# Calculated formation energy and transverse speed of sound for crystals that contain aluminium

For 14 crystals that contain aluminium, the formation energy and transverse speed of sound were calculated with PET-OMat-S in UPET. The results are given below.

<table>
<tr><th>crystal</th><th>structure</th><th>formation energy (eV/atom)</th><th>transverse speed of sound (km/s)</th></tr>
<tr><td>YAl4N5</td><td>R-3m</td><td>−1.19</td><td>5.5</td></tr>
<tr><td>Al8Fe4Co3Ni</td><td>Pm-3m</td><td>−0.49</td><td>4.4</td></tr>
<tr><td>Al3CoCu</td><td>P3m1</td><td>−0.39</td><td>4.0</td></tr>
<tr><td>ScAl2Ga2InN6</td><td>Cm</td><td>−0.86</td><td>4.0</td></tr>
<tr><td>Al2Ru</td><td>Cmcm</td><td>−0.62</td><td>3.8</td></tr>
<tr><td>AlAs</td><td>wurtzite</td><td>−0.48</td><td>3.4</td></tr>
<tr><td>Al4SbAs2P</td><td>Amm2</td><td>−0.39</td><td>3.2</td></tr>
<tr><td>ZrAl2Cu</td><td>P4/nmm</td><td>−0.31</td><td>3.2</td></tr>
<tr><td>AlIn2Sb2P</td><td>I-4m2</td><td>−0.14</td><td>2.3</td></tr>
<tr><td>Ta2AlCu</td><td>Pmmm</td><td>−0.07</td><td>2.2</td></tr>
<tr><td>AlFe4Pd2Bi</td><td>R3m</td><td>0.00</td><td>1.9</td></tr>
<tr><td>Al2NiCu2Ag3</td><td>Amm2</td><td>−0.08</td><td>1.9</td></tr>
<tr><td>AlIn3Pd2</td><td>Cmmm</td><td>−0.41</td><td>1.5</td></tr>
<tr><td>YHfNbAl</td><td>Pmm2</td><td>0.01</td><td>1.3</td></tr>
</table>

As a rule, the formation energy falls as the transverse speed of sound rises, although individual crystals deviate. AlIn2Sb2P is an exception to this: its transverse speed of sound is higher than that of AlIn3Pd2 (2.3 km/s against 1.5 km/s), yet its formation energy is higher (−0.14 eV/atom against −0.41 eV/atom). The formation energy ranges from −1.19 eV/atom for YAl4N5 to 0.01 eV/atom for YHfNbAl.